## Calculated effective hole mass, effective electron mass, formation energy and mean nearest-neighbour distance of crystals of space group P4mm that contain oxygen

Listed below are 9 crystals of space group P4mm that contain oxygen with their effective hole mass, effective electron mass, formation energy and mean nearest-neighbour distance. All values were calculated with LDA in SIESTA.

```
crystal       hole mass (mₑ)  electron mass (mₑ)  formation energy (eV/atom)  mean nearest-neighbour distance (Å)
Cr2Ag6BrClO8            1.00               1.758                      -1.143                                 2.00
Na6Cr2BrClO8            4.63               2.279                      -2.186                                 2.00
MgZrO3                  1.80               0.407                      -3.183                                 2.01
CaTaNO2                 0.54               0.499                      -2.842                                 2.02
ZnSn3O4                 0.44               0.448                      -1.536                                 2.07
MgSn3O4                 0.48               0.473                      -1.841                                 2.08
SrTaNO2                 0.54               0.425                      -2.922                                 2.09
BaTaNO2                 0.47               0.421                      -2.902                                 2.13
PbZrO3                  0.54               0.310                      -2.870                                 2.13
```

- The formation energy is highest for Cr2Ag6BrClO8 (-1.143 eV/atom) and lowest for MgZrO3 (-3.183 eV/atom).
- A tendency can be seen for the effective electron mass to be larger where the formation energy is higher.
- An exception is seen with ZnSn3O4 and Na6Cr2BrClO8: ZnSn3O4 has the higher formation energy (-1.536 eV/atom against -2.186 eV/atom), yet its effective electron mass (0.448 mₑ) is smaller than that of Na6Cr2BrClO8 (2.279 mₑ).
- PbZrO3 and SrTaNO2 also depart from the tendency. Of the two, the higher formation energy belongs to PbZrO3 (-2.870 eV/atom versus -2.922 eV/atom), whereas the effective electron mass of PbZrO3, 0.310 mₑ, is smaller than the 0.425 mₑ of SrTaNO2.